## Table of mean nearest-neighbour distances for crystals that contain silicon

This exercise uses 10 crystals that contain silicon. Their mean nearest-neighbour distances come from calculations with MACE-MPA-0+D3(BJ) in MACE 0.3.16. The mean atomic mass was worked out from the formula. It is not a result of the calculations.

| crystal | mean nearest-neighbour distance (Å) | mean atomic mass (u) |
|---|---|---|
| SiCO4 (F-43m) | 1.4094 | 17 |
| Si2GeO6 (C222) | 1.6321 | 25 |
| SiGeO4 (P2_1/c) | 1.7901 | 27 |
| SiGeO4 (Cc) | 1.6690 | 27 |
| Ti2SiGeN4O2 (P1) | 1.7509 | 28 |
| ZrSiO4 (P-4m2) | 1.8850 | 31 |
| Si2GeSnO8 (P1) | 1.6894 | 31 |
| HfSi2SnO8 (Imm2) | 1.8140 | 40 |
| Co4Si3Ge (R3) | 2.3127 | 49 |
| Ti3Pt3Si2Ge (P-6) | 2.4838 | 95 |

As a rule, the mean atomic mass is higher in the crystals whose mean nearest-neighbour distance is larger. The rule is not strict. Compare SiGeO4 (P2_1/c) and Si2GeSnO8. The mean nearest-neighbour distance is larger for SiGeO4 (P2_1/c), 1.7901 Å against 1.6894 Å. Still, the mean atomic mass of SiGeO4 (P2_1/c) is lower, 27 u against 31 u. Of all the crystals, Ti3Pt3Si2Ge has the largest mean nearest-neighbour distance. It is 2.4838 Å. At the other end stands SiCO4, with 1.4094 Å.